### Crystals that contain cobalt compared by mean nearest-neighbour distance and density

None of the values in this table are measured. The mean nearest-neighbour distance and density of these 8 crystals that contain cobalt come from MACE-MPA-0 calculations carried out in MACE 0.3.16. Do not confuse the mean atomic mass with the calculated values. It is taken from the formula.

```
crystal      structure  mean atomic mass (u)  mean nearest-neighbour distance (Å)  density (g/cm³)
Al6Co5Pd          C2/m                 46.91                                2.466            6.451
V6CoNi            Pm-3                 52.91                                2.359            7.038
Zn4CoO5           Immm                 40.04                                2.160            6.528
CoNi3Si2Ge2         Pm                 54.56                                2.315            7.125
CoNi2Pd           Cmmm                 70.68                                2.580            9.593
CoCu5             P2/m                 62.78                                2.522            8.811
Co6NiRu           Pmm2                 64.17                                2.470            9.410
CoAs2           P2_1/c                 69.59                                2.346            7.369
```

A higher density usually goes with a larger mean nearest-neighbour distance in this table. This is a tendency, and it has exceptions. The tendency does not hold everywhere. Take CoNi3Si2Ge2 and Al6Co5Pd: CoNi3Si2Ge2 has the higher density, 7.125 g/cm³ against 6.451 g/cm³, but its mean nearest-neighbour distance of 2.315 Å is smaller than the 2.466 Å of Al6Co5Pd. The largest mean nearest-neighbour distance in the table belongs to CoNi2Pd, at 2.580 Å, and the smallest to Zn4CoO5, at 2.160 Å.